**Calculated electron affinity, ionisation energy and band gap of films with (11-20) faces that contain sulfur**

For 6 films with (11-20) faces that contain sulfur, the table lists electron affinity, ionisation energy and band gap. These are calculated values, obtained with PBE in GPAW with local orbitals. The crystal structures themselves come from an earlier relaxation with PBEsol.

| crystal | crystal structure | film | electron affinity (eV) | ionisation energy (eV) | band gap (eV) |
|---|---|---|---|---|---|
| ZnBeS2(11-20) | R3m | 7.2 Å | 2.9 | 6.326 | 3.5 |
| Na2YBiS4(11-20) | – | 8 Å, Y at the surface | 2.4 | 5.076 | 2.7 |
| NaBiS2(11-20) | – | 8 Å, Bi at the surface | 3.0 | 4.783 | 1.8 |
| Na2BiSbS4(11-20) | – | 8 Å, Sb at the surface | 3.1 | 4.827 | 1.7 |
| HgS(11-20) | wurtzite | 8.3 Å | 4.7 | 5.704 | 1.0 |
| NaBiSeS(11-20) | R3m | 6.1 Å | 3.9 | 4.631 | 0.7 |

There is a general tendency for the electron affinity to be smaller where the band gap is larger. ZnBeS2(11-20) has a larger band gap than Na2YBiS4(11-20) (3.5 eV against 2.7 eV), but its electron affinity, 2.9 eV, is larger than that of Na2YBiS4(11-20), 2.4 eV. The band gap is largest for ZnBeS2(11-20), at 3.5 eV, and smallest for NaBiSeS(11-20), at 0.7 eV.